Data on crystals that contain phosphorus: volume per atom and density

Listed here are 13 crystals that contain phosphorus together with their volume per atom and density, which were computed with PBE using VASP. Unlike the other columns, the mean atomic mass is derived from the formula rather than calculated. PBE usually gives volumes slightly larger than measured, and so densities slightly too low.

| crystal | structure | mean atomic mass (u) | volume per atom (Å³) | density (g/cm³) |
|---|---|---|---|---|
| Al5P2 | C2 | 28 | 20.70 | 2.26 |
| SiP7 | P-43m | 31 | 20.30 | 2.50 |
| PTe3 | Cu3Au type | 103 | 24.96 | 6.88 |
| GaAlP2 | P-4m2 | 40 | 20.86 | 3.16 |
| GaIn5P6 | P-3m1 | 69 | 20.53 | 5.59 |
| SrCaLi2P2 | P4/mmm | 34 | 21.90 | 2.57 |
| GaP2 | fluorite | 44 | 18.39 | 3.96 |
| CdHgP | P4_2/mmc | 115 | 25.92 | 7.34 |
| B4Sb3P | P-4m2 | 55 | 16.59 | 5.50 |
| TaHg2P3 | P6/mmm | 113 | 20.44 | 9.14 |
| Ga3As2P | I-4m2 | 65 | 22.79 | 4.74 |
| Ru3P | P6_3/mmc | 84 | 13.39 | 10.36 |
| TaAu3P | P4mm | 161 | 25.66 | 10.39 |

Of all the crystals in the table, TaAu3P shows the highest density (10.39 g/cm³) and Al5P2 the lowest (2.26 g/cm³). In general, a higher density goes along with a higher mean atomic mass in this set. This is not without exceptions. Ru3P, whose density of 10.36 g/cm³ is higher than that of CdHgP (7.34 g/cm³), has a mean atomic mass of 84 u, which is lower than the 115 u of CdHgP. The atoms of CdHgP take up more room than those of Ru3P, 25.92 Å³ per atom compared with 13.39 Å³, and this is why CdHgP is the less dense crystal although its atoms are heavier. Density is simply mean atomic mass divided by volume per atom. Ru3P and TaAu3P nearly match in density, at 10.36 g/cm³ and 10.39 g/cm³, but not in mean atomic mass, where they give 84 u and 161 u.